Each row is one of 13 crystals of space group R-3m that contain nickel, with its calculated bulk modulus, elastic constant C13 and transverse speed of sound. The method was EAM, and the program was LAMMPS 22 Jul 2025.

| crystal | bulk modulus (GPa) | C13 (GPa) | transverse speed of sound (km/s) |
|---|---|---|---|
| FeNi2Au | 132.72 | 95 | 1.720 |
| Fe4Ni3 | 137.22 | 66 | 2.353 |
| CoNiCu2 | 141.52 | 72 | 2.760 |
| Al2Ni5Pt | 141.72 | 84 | 2.045 |
| Zr2Co3Ni | 159.80 | 108 | 2.768 |
| Ni5Cu3 | 160.29 | 85 | 2.970 |
| FeNi2Pt | 162.13 | 103 | 2.013 |
| Zr2FeNi3 | 162.24 | 101 | 2.936 |
| CoNi3Pd4 | 164.30 | 113 | 2.254 |
| Co2Ni2Cu | 164.80 | 91 | 2.834 |
| Ni2PdPt | 177.76 | 122 | 2.036 |
| NiAgPt2 | 189.23 | 131 | 1.817 |
| CoNiPt2 | 221.99 | 162 | 1.948 |

Elastic constant C13 and bulk modulus go together, as a rule. A higher elastic constant C13 mostly comes with a higher bulk modulus. Exceptions exist. Take Zr2Co3Ni: its elastic constant C13, 108 GPa, is higher than that of Co2Ni2Cu, 91 GPa. Yet its bulk modulus, 159.80 GPa, is lower than that of Co2Ni2Cu, 164.80 GPa.